Calculated density of states near the Fermi level, formation energy and mean nearest-neighbour distance of crystals of space group Cmmm that contain nitrogen

The table lists the density of states near the Fermi level, formation energy and mean nearest-neighbour distance of 8 crystals of space group Cmmm that contain nitrogen, calculated with PBE in Quantum ESPRESSO 7.5.

| crystal | DOS within 0.2 eV of the Fermi level (states/eV per atom) | formation energy (eV/atom) | mean nearest-neighbour distance (Å) |
|---|---|---|---|
| ZrTi3N4 | 0.43 | -1.7023 | 2.14 |
| TaNb3N4 | 0.46 | -0.9665 | 2.20 |
| HfMo3N4 | 0.68 | -0.4870 | 2.18 |
| ZrTiN | 0.54 | -1.2767 | 2.16 |
| ZrTa2NbN4 | 0.39 | -1.1238 | 2.22 |
| Mn2Co2N | 0.71 | -0.1053 | 1.90 |
| Hf2Ti2CN | 0.54 | -0.9762 | 2.16 |
| V4CN3 | 0.77 | -0.8932 | 2.04 |

Where the density of states near the Fermi level is higher, the mean nearest-neighbour distance is mostly smaller. Compare HfMo3N4 and ZrTi3N4: the density of states near the Fermi level is 0.68 states/eV per atom for HfMo3N4 and 0.43 states/eV per atom for ZrTi3N4, while the mean nearest-neighbour distance is 2.18 Å and 2.14 Å. So the crystal with the higher density of states near the Fermi level here has the larger mean nearest-neighbour distance. At 2.22 Å, the mean nearest-neighbour distance of ZrTa2NbN4 is the largest in the table. The smallest is that of Mn2Co2N, at 1.90 Å.